This memo collects calculated minimum optical phonon frequency, lattice thermal conductivity at 300 K, elastic constant C11 and mean nearest-neighbour distance for 10 crystals of space group I-4 that contain sulfur. The calculations were run with PBEsol in VASP.

| crystal | min. optical phonon at Γ (cm⁻¹) | lattice thermal conductivity at 300 K (W/(m K)) | C11 (GPa) | mean nearest-neighbour distance (Å) |
|---|---|---|---|---|
| InAsS4 | 70.04 | 1.55 | 30 | 2.24 |
| GaAsS4 | 80.08 | 3.16 | 37 | 2.21 |
| AlPS4 | 101.30 | 5.86 | 46 | 2.09 |
| ZnAgPS4 | 54.88 | 2.22 | 58 | 2.16 |
| Ga2HgS4 | 59.32 | 3.10 | 59 | 2.32 |
| Al2CdS4 | 86.79 | 6.65 | 60 | 2.30 |
| Ga2CdS4 | 81.34 | 7.25 | 60 | 2.32 |
| LiBePS4 | 109.61 | 6.66 | 65 | 2.11 |
| ZnGa2S4 | 104.26 | 12.83 | 71 | 2.29 |
| BPS4 | 133.18 | 16.34 | 79 | 1.95 |

In most cases, a higher lattice thermal conductivity at 300 K goes together with a higher elastic constant C11. One exception: GaAsS4 has a higher lattice thermal conductivity at 300 K than ZnAgPS4 (3.16 W/(m K) against 2.22 W/(m K)), while the elastic constant C11 of GaAsS4 is lower (37 GPa against 58 GPa).